Using VASP 6.6.1, the defect formation energy and maximum gap near the Fermi level were calculated at the PBE level for 19 point defects in crystals that contain silicon, and the values are summarised in the following table.

\begin{tabular}{lrrrr}
\hline
crystal & crystal structure & defect & defect formation energy (eV) & max. gap near the Fermi level (eV) \\
\hline
SiSn3O8 & Cmmm & O vacancy (next to 3 Sn), cell of 23 atoms & 3.86 & 1.3 \\
Ti5SiN8 & I-4 & H interstitial, cell of 29 atoms & 0.19 & 1.1 \\
SiGe4 & C2/m & Si-on-Ge antisite (site 3 of 4), cell of 30 atoms & 0.06 & 0.3 \\
TiSiC2 & P6\_3mc & C interstitial, cell of 33 atoms & 1.52 & 0.3 \\
Si2SnC3 & Cm & Si vacancy (site 1 of 4), cell of 23 atoms & 6.24 & 1.1 \\
Si4SnC5 & R3m & C vacancy (site 2 of 5), cell of 29 atoms & 4.65 & 0.2 \\
Mg2SiSnN4 & I-4 & Si vacancy, cell of 31 atoms & 11.39 & 0.6 \\
Si3Ge2SnN8 & Pm & Sn-on-Si antisite (site 3 of 3), cell of 28 atoms & 3.13 & 2.2 \\
SiO2 & P2\_13 & O vacancy (site 2 of 2), cell of 23 atoms & 1.02 & 5.6 \\
SiGe & Imm2 & Si-on-Ge antisite (site 4 of 5), cell of 50 atoms & -0.06 & 0.4 \\
Si3GeO8 & C2 & Li interstitial, cell of 25 atoms & -0.18 & 3.0 \\
Si3N4 & P6\_3/m & H interstitial, cell of 29 atoms & 3.63 & 4.3 \\
Si3Ge3N8 & R-3m & Ge-on-Si antisite (4-fold site), cell of 28 atoms & 1.96 & 1.8 \\
Si9Ge3N16 & P1 & N vacancy (site 5 of 16), cell of 27 atoms & 4.25 & 1.5 \\
ScInSiGeO7 & P1 & O vacancy (site 6 of 7), cell of 32 atoms & 5.20 & 2.1 \\
MgZnSiGeO6 & R3 & Ge-on-Mg antisite, cell of 40 atoms & 5.25 & 1.8 \\
SiGeSnN4 & P2\_1/m & Ge-on-Si antisite, cell of 28 atoms & 2.31 & 1.5 \\
ZnSiO3 & C2/m & H interstitial, cell of 31 atoms & 1.90 & 2.6 \\
Si2GeSnO8 & C2 & O vacancy (site 2 of 4), cell of 23 atoms & 3.27 & 3.4 \\
\hline
\end{tabular}

Within this set, the maximum gap near the Fermi level does not vary with the defect formation energy in any systematic way. The 3 crystals that contain carbon have a mean maximum gap near the Fermi level of 0.5 eV, compared with 2.1 eV for the remainder. In each case the defect carries no charge, and the energy is referenced to exchange of atoms with the pure elements.